The table below lists the band gap and energy above the bulk of 12 sheets that contain sulfur, calculated with rVV10 in the unnamed plane-wave code.

```
crystal              form  band gap (eV)  energy above the bulk (J/m²)
AgBP2S6          2 layers            1.2                         0.301
Hf2Te3S      single layer            0.0                         0.321
ZrSnS4           5 layers            0.0                         0.381
Pt2Sn2Se5S3  single layer            1.3                         0.383
NbS2         single layer            0.0                         0.438
V2Pd3S8          2 layers            1.3                         0.470
HfTaNb2S8        2 layers            0.0                         0.477
W2MoS6           3 layers            1.1                         0.478
TaTeS            4 layers            0.0                         0.486
NbMoS4           2 layers            0.0                         0.530
PbSnS2       single layer            1.4                         0.532
Bi4Se3S3         2 layers            1.0                         0.595
```

The highest energy above the bulk in the table is found for Bi4Se3S3 (0.595 J/m²), and the lowest energy above the bulk for AgBP2S6 (0.301 J/m²). The values of band gap show no clear dependence on energy above the bulk here. The band gap of NbMoS4 (0.0 eV) and that of PbSnS2 (1.4 eV) differ clearly, even though their energy above the bulk is almost the same (0.530 J/m² and 0.532 J/m²).